### Mean nearest-neighbour distance, minimum direct gap, effective electron mass and density for a set of crystals of space group R-3m

The table below lists the mean nearest-neighbour distance, minimum direct gap, effective electron mass and density of 9 crystals of space group R-3m, as calculated with r2SCAN+D3(BJ) in VASP.

```
crystal	mean nearest-neighbour distance (Å)	minimum direct gap (eV)	electron mass (mₑ)	density (g/cm³)
KBiO2	2.507	2.081	0.362	6.8
PdPt3S8	2.383	0.677	0.373	6.7
La2GeI2	3.167	0.627	0.457	5.3
CdBr2	2.787	3.587	0.290	5.2
Sb2S3	2.701	0.543	0.219	4.7
CdCl2	2.642	4.317	0.380	4.1
Zn3CdCl8	2.479	4.689	0.378	3.7
K2BrCl	3.170	5.297	0.412	2.5
B4PN3	1.509	3.212	0.702	2.2
```

Of the crystals listed, K2BrCl has the largest mean nearest-neighbour distance (3.170 Å), while B4PN3 has the smallest mean nearest-neighbour distance (1.509 Å). The mean nearest-neighbour distance and the minimum direct gap appear to vary independently of each other in this set. If La2GeI2 is compared with K2BrCl, the values of mean nearest-neighbour distance, 3.167 Å and 3.170 Å, are seen to be close, while those of minimum direct gap, 0.627 eV and 5.297 eV, are not.